Results for point defects in crystals that contain oxygen: maximum atomic spin moment and gap between filled and empty levels

Each row of the table is one of 12 point defects in crystals that contain oxygen, with its maximum atomic spin moment and gap between filled and empty levels as obtained from PBE+D3(BJ) calculations in VASP 6.6.1. The calculations start from structures that were relaxed earlier with r2SCAN.

```
crystal,crystal structure,defect,max. spin moment of an atom (μB),gap between filled and empty levels (eV)
Mg4ZnCdO6,Pm,"Mg vacancy (site 2 of 4), cell of 23 atoms",0.31,0.000
Mg2ZnO3,P2/m,"Li-doped, cell of 48 atoms",0.07,0.000
MgZn3Cd2O6,Cm,"Cd vacancy (site 1 of 2), cell of 35 atoms",0.30,0.000
Na3ClO,Pm-3m,"Te-doped, cell of 40 atoms",0.16,0.000
AlInO3,P6_3/mmc,"P-doped, cell of 30 atoms",0.27,0.000
AlGaO3,R32,"Al vacancy, cell of 39 atoms",0.43,0.019
Ge2SnO6,C2/c,"Bi-doped, cell of 36 atoms",0.17,0.029
Li2GeO3,Cmc2_1,"Al-doped, cell of 36 atoms",0.34,0.251
GeSnO4,Pc,"Al-doped, cell of 24 atoms",0.36,0.279
CsIO3,R3m,"P-doped, cell of 45 atoms",0.36,0.494
BPO4,I-4,"B vacancy, cell of 47 atoms",0.49,0.793
Li2PNO2,Cmc2_1,25% C,0.36,1.217
```

Across most of the table, the crystals with a larger maximum atomic spin moment are also the ones with a larger gap between filled and empty levels. One exception is the Mg vacancy in Mg4ZnCdO6 compared with Bi-doped Ge2SnO6: its maximum atomic spin moment is larger, 0.31 μB against 0.17 μB, but its gap between filled and empty levels of 0.000 eV is smaller than the 0.029 eV of Bi-doped Ge2SnO6. The 3 crystals that contain zinc have a mean gap between filled and empty levels of 0.000 eV, against 0.342 eV for the rest.